# Table of elastic constant C33, transverse speed of sound and estimated Vickers hardness for crystals of space group I-4m2

What follows is a table of elastic constant C33, transverse speed of sound and estimated Vickers hardness for 17 crystals of space group I-4m2, computed with UPET 0.3.1 at the PET-OMat-S level.

| crystal | C33 (GPa) | transverse speed of sound (km/s) | estimated Vickers hardness (GPa) |
|---|---|---|---|
| Ga3B2N5 | 415 | 5.1 | 21.18 |
| Al3PN2 | 185 | 5.1 | 11.18 |
| GaB2SbAs2 | 163 | 3.4 | 9.33 |
| Si7Ge3 | 134 | 4.2 | 8.40 |
| SiGe9 | 101 | 3.0 | 6.67 |
| Al3AsP2 | 117 | 4.0 | 6.63 |
| Ga3As2P | 102 | 2.9 | 6.11 |
| AlB2Sb2P | 154 | 2.9 | 6.08 |
| AlGa2In2P5 | 106 | 3.1 | 5.88 |
| AlGa2SbP2 | 95 | 3.0 | 5.65 |
| AlIn2P3 | 96 | 3.0 | 5.46 |
| GaIn2P3 | 96 | 2.8 | 5.37 |
| AlB2Sb3 | 120 | 2.5 | 4.97 |
| AlGa2Sb3 | 75 | 2.5 | 4.50 |
| In3As2P | 76 | 2.3 | 4.17 |
| In5SbAs4 | 66 | 2.1 | 3.55 |
| GaIn2Sb3 | 54 | 1.9 | 2.93 |

A higher transverse speed of sound mostly goes together with a higher estimated Vickers hardness in this set, with some exceptions. One departure from this trend is AlGa2SbP2: its transverse speed of sound of 3.0 km/s is higher than that of Ga3As2P (2.9 km/s), yet its estimated Vickers hardness, 5.65 GPa, is lower than the 6.11 GPa of Ga3As2P. Taken together, the 6 crystals in the table that contain indium reach a mean transverse speed of sound of 2.5 km/s, while the others average 3.5 km/s.